**Films with (100) faces: computed mean nearest-neighbour distance, surface energy and density of states near the Fermi level**

The table lists the mean nearest-neighbour distance, surface energy and density of states near the Fermi level of 17 films with (100) faces, which we calculate with PBE in GPAW.

| crystal | crystal structure | film | mean nearest-neighbour distance (Å) | surface energy (J/m²) | DOS within 0.2 eV of the Fermi level (states/eV per atom) |
|---|---|---|---|---|---|
| Ni2SiGe(100) | P2_1 | 14.0 Å | 2.3584 | 0.55 | 0.43 |
| ZnCu2(100) | C2/m | 11.8 Å | 2.5478 | 1.29 | 0.31 |
| CoPtSiGe(100) | P2_1 | 9.6 Å | 2.3862 | 0.69 | 0.55 |
| MoSiGe(100) | I4mm | 9.8 Å | 2.6037 | 2.22 | 0.57 |
| TaVP2(100) | Imm2 | 4.9 Å | 2.3815 | 2.69 | 1.13 |
| HfAl3(100) | I4/mmm | 4.0 Å | 2.7094 | 1.69 | 0.55 |
| CaGa3Si(100) | I4mm | 9.0 Å | 2.6764 | 0.50 | 0.28 |
| Co2SiGe(100) | C2/m | 17.3 Å | 2.3307 | 1.71 | 0.62 |
| Ga3Co(100) | P4_2/mnm | 12.5 Å | 2.3750 | 1.46 | 0.54 |
| MgMnGe(100) | P4/nmm | 9.7 Å | 2.5657 | 1.32 | 0.76 |
| TiTaSi2Ge2(100) | C2 | 4.3 Å | 2.6034 | 1.30 | 0.43 |
| AlSb(100) | I-4m2 | 8.2 Å | 2.8189 | 0.52 | 0.48 |
| TaV(100) | Cmmm | 8.0 Å | 2.6182 | 2.37 | 1.14 |
| CrFeBP(100) | Pmn2_1 | 5.1 Å | 2.1236 | 1.65 | 0.57 |
| LuZrSb(100) | I4/mmm | 4.3 Å | 3.0307 | 1.31 | 1.53 |
| PdIrGe(100) | P4/nmm | 5.8 Å | 2.4825 | 1.41 | 0.79 |
| Ir2B3(100) | C2/m | 20.9 Å | 1.9881 | 1.26 | 0.28 |

The largest value of the surface energy belongs to TaVP2(100) (2.69 J/m²) and the smallest to CaGa3Si(100) (0.50 J/m²). In most cases a higher density of states near the Fermi level comes with a higher surface energy.

A case that does not fit is the comparison of LuZrSb(100) (density of states near the Fermi level 1.53 states/eV per atom, surface energy 1.31 J/m²) with MoSiGe(100) (density of states near the Fermi level 0.57 states/eV per atom, surface energy 2.22 J/m²), where the higher density of states near the Fermi level is accompanied by a lower surface energy. Grouping the 3 crystals that contain tantalum gives a mean surface energy of 2.12 J/m². Outside this group the mean is 1.26 J/m².